## Computed values of formation energies for crystals that contain titanium

For 7 crystals that contain titanium, the formation energies given below were calculated with PBEsol, using VASP. The column of mean atomic mass depends only on the formula of each crystal, not on the calculations.

| crystal | mean atomic mass (u) | formation energy (eV/atom) |
|---|---|---|
| TiNbPd14 (Cmmm) | 101.9 | -0.34 |
| BaTiNi2Sb2 (R3m) | 91.0 | -0.61 |
| HfTiBC (Pc) | 62.3 | -0.64 |
| TiSiS4 (Cmmm) | 34.0 | -0.84 |
| TiCrN2 (P3m1) | 32.0 | -1.25 |
| Hf2Ti4SiGeO16 (I222) | 37.7 | -3.01 |
| La2Ti2O7 (Cmc2_1) | 44.1 | -3.46 |

- A higher formation energy tends to accompany a higher mean atomic mass, though not in every case.
- Contrary to this tendency, the mean atomic mass of TiSiS4 (34.0 u) is lower than that of La2Ti2O7 (44.1 u), even though the formation energy of TiSiS4 (-0.84 eV/atom) is higher than that of La2Ti2O7 (-3.46 eV/atom).
- TiNbPd14 has the highest formation energy in the table, -0.34 eV/atom. The lowest value, -3.46 eV/atom, belongs to La2Ti2O7.